Below are 8 crystals that contain sulfur. For each, the table gives maximum zone-centre phonon frequency without LO shift, elastic constant C33 and elastic constant C11 as calculated with PET-OMAD-S in UPET 0.3.1.

```
crystal             max. phonon at Γ, no LO shift (cm⁻¹)  C33 (GPa)  C11 (GPa)
CuSbS2 (R-3m)                                        267     121.65      110.2
NaInS2 (R-3m)                                        278      68.67      101.4
CdHgS2 (R3m)                                         290      90.98       86.4
NaLiSc2S4 (P4/mmm)                                   387     223.71      147.6
Mg4CdS5 (I-4m2)                                      398      68.12       85.2
HfCu4S4 (I-42m)                                      422     115.55      135.2
VGaS2 (R-3m)                                         456     106.88      115.0
CaMoS4 (I4_1/a)                                      481      51.79       67.5
```

The elastic constant C11 of NaLiSc2S4 is 147.6 GPa, the highest here. The elastic constant C11 of CaMoS4 is 67.5 GPa, the lowest here. A higher elastic constant C11 mostly goes with a higher elastic constant C33 in this table. An example that breaks the trend is NaInS2, whose elastic constant C11 of 101.4 GPa is higher than the 86.4 GPa of CdHgS2, but whose elastic constant C33 of 68.67 GPa is lower than the 90.98 GPa of CdHgS2.